**Table of mean nearest-neighbour distance and density: crystals of three elements**

Each row gives the calculated mean nearest-neighbour distance and density of one of 21 crystals of three elements (SevenNet-0, SevenNet).

| crystal | mean nearest-neighbour distance (Å) | density (g/cm³) |
|---|---|---|
| CaTiS3 (P4mm) | 2.40 | 2.57 |
| Al2Ga3P5 (Cm) | 2.38 | 3.33 |
| HfSi2O6 (C2) | 1.67 | 3.64 |
| RbSnI3 (cubic perovskite) | 3.38 | 3.99 |
| Si5SnC6 (P3m1) | 1.92 | 3.99 |
| Na3Li3Bi2 (P3m1) | 3.00 | 4.03 |
| ScAl3N4 (Pm-3m) | 2.10 | 4.06 |
| GaInS2 (I222) | 2.56 | 4.31 |
| Ga4AsP3 (P-43m) | 2.40 | 4.32 |
| AgAsO3 (C2/c) | 1.83 | 4.92 |
| YMnO3 (R3) | 2.06 | 5.27 |
| Li3TaO4 (I4/mmm) | 2.02 | 5.92 |
| VCrB2 (Amm2) | 1.99 | 5.93 |
| MgSnO2 (R-3m) | 2.24 | 5.94 |
| ScTi6Sn6 (P6/mmm) | 2.90 | 6.39 |
| MoPb2O5 (C2/m) | 2.00 | 6.58 |
| HfSn3O8 (P2) | 2.06 | 7.40 |
| MnFe2Si (Heusler) | 2.42 | 7.42 |
| Fe2Co3Ni3 (R-3m) | 2.41 | 8.87 |
| LaAu2Si2 (I4/mmm) | 2.65 | 9.82 |
| Co3Ni3Pt2 (Pm) | 2.50 | 12.47 |

Of all entries, RbSnI3 has the largest mean nearest-neighbour distance, at 3.38 Å, while HfSi2O6 has the smallest, at 1.67 Å. These data show no clear trend of density with mean nearest-neighbour distance. With mean nearest-neighbour distance 2.40 Å for CaTiS3 and 2.42 Å for MnFe2Si, the two are close, yet their densities differ clearly: 2.57 g/cm³ against 7.42 g/cm³.